Computed maximum gap near the Fermi level and change in volume per atom for point defects in crystals that contain scandium

Calculated with PBEsol in VASP, the maximum gap near the Fermi level and change in volume per atom of 15 point defects in crystals that contain scandium are summarized in the following table.

| crystal | crystal structure | defect | max. gap near the Fermi level (eV) | change in volume (%) |
|---|---|---|---|---|
| YScInN3 | I4mm | 3.7% O | 0.6 | -0.10 |
| Sc4InN5 | I4/m | Sn-doped, cell of 40 atoms | 0.8 | -0.35 |
| YSc2InN4 | P2/m | 25% O | 1.0 | -0.67 |
| ScAlGa2N4 | P-42m | 25% C | 1.6 | 2.92 |
| Sc2GaN3 | Immm | C-doped, cell of 30 atoms | 0.6 | 0.91 |
| MgSc2Se4 | I4_1/amd | P-doped, cell of 28 atoms | 0.8 | -0.68 |
| ScAlN2 | Cm | Fe-doped, +1.5% biaxial strain in the (10-10) plane, cell of 36 atoms | 1.1 | 0.23 |
| Sc2CdO4 | R3m | In-doped, cell of 28 atoms | 2.5 | 1.00 |
| Sc3AlN4 | Pmmm | O-doped, +0.75% biaxial strain in the (100) plane, cell of 32 atoms | 0.3 | -0.34 |
| ScGa2InO6 | R3 | Zn-doped, cell of 40 atoms | 2.9 | -0.95 |
| Sc2AlN3 | P-3m1 | Zn-doped, cell of 24 atoms | 0.6 | 1.28 |
| ScAl2GaO6 | Imm2 | F-doped, cell of 40 atoms | 2.6 | 0.97 |
| Sc3InN4 | P2/c | Hg-doped, cell of 32 atoms | 0.9 | 0.61 |
| YScAl4N6 | Cm | Ge-doped, cell of 36 atoms | 1.1 | 4.00 |
| ScInN2 | P4/mmm | Pb-doped, cell of 32 atoms | 0.4 | 2.50 |

For these crystals, knowing the change in volume per atom gives little indication of the maximum gap near the Fermi level. A mean change in volume per atom of 1.51 % is found for the 6 crystals that contain aluminium, and one of 0.25 % for all others.